**The gap between filled and empty levels and maximum atomic spin moment of point defects in crystals that contain oxygen**

This section turns to 12 point defects in crystals that contain oxygen, whose gap between filled and empty levels and maximum atomic spin moment were computed with r2SCAN+rVV10 as implemented in the unnamed code and are listed in the table that follows. Before these calculations were carried out, the crystal structures had been relaxed with a different method, HSE06.

```
crystal,crystal structure,defect,gap between filled and empty levels (eV),max. spin moment of an atom (μB)
AuPO4,C2/c,"Pt-doped, cell of 36 atoms",0.51,0.497
LiLa2FeO6,R-3,8.33% S,0.61,2.472
Sr2GeO4,Ama2,"La-doped, cell of 28 atoms",0.63,0.168
BaO,NiAs type,"As-doped, cell of 48 atoms",0.72,0.578
BaAl2O4,P6_322,8.33% Pb,0.75,0.191
PbTiO3,P2_1/m,"Bi-doped, cell of 30 atoms",0.81,0.167
TaNO,C2/m,"Ge-doped, cell of 36 atoms",0.90,0.569
Nb2O5,C2/c,"Sc-doped, cell of 28 atoms",1.00,0.741
CaGe2O5,Pbam,"P-doped, cell of 32 atoms",1.08,0.424
BaNi2As2O8,R-3,"Ir-doped, cell of 52 atoms",1.09,1.696
TiO2,I4_1/amd,"P-doped, cell of 30 atoms",1.15,0.445
La2MgHfO6,P2_1/c,"N-doped, cell of 40 atoms",1.31,0.692
```

The gap between filled and empty levels offers little guidance as to the maximum atomic spin moment here, since the two show no clear connection across the table.